Surface energy and mean nearest-neighbour distance across films with (101) faces

This entry records surface energy and mean nearest-neighbour distance for 8 films with (101) faces. None of the values are measured: each comes from an EAM calculation in LAMMPS 22 Jul 2025.

| crystal | crystal structure | film | surface energy (J/m²) | mean nearest-neighbour distance (Å) |
|---|---|---|---|---|
| Ta2Ni(101) | I4/mcm | 5.6 Å | 2.3 | 2.545 |
| Ta2Co(101) | I4/mcm | 3.9 Å | 2.3 | 2.604 |
| PdPt(101) | P4/mmm | 6.8 Å | 1.9 | 2.672 |
| Zr2Ni(101) | I4/mcm | 4.0 Å | 2.0 | 2.723 |
| AgAu(101) | P4/mmm | 9.6 Å | 0.9 | 2.767 |
| CoPt(101) | P4/mmm | 6.5 Å | 2.4 | 2.561 |
| FeNi(101) | P4/mmm | 6.1 Å | 1.8 | 2.427 |
| Al2Cu(101) | I4/mcm | 9.5 Å | 1.2 | 2.507 |

The largest mean nearest-neighbour distance in the table belongs to AgAu(101) (2.767 Å), and the smallest to FeNi(101) (2.427 Å). As far as this table goes, knowing the surface energy of a crystal tells one little about its mean nearest-neighbour distance.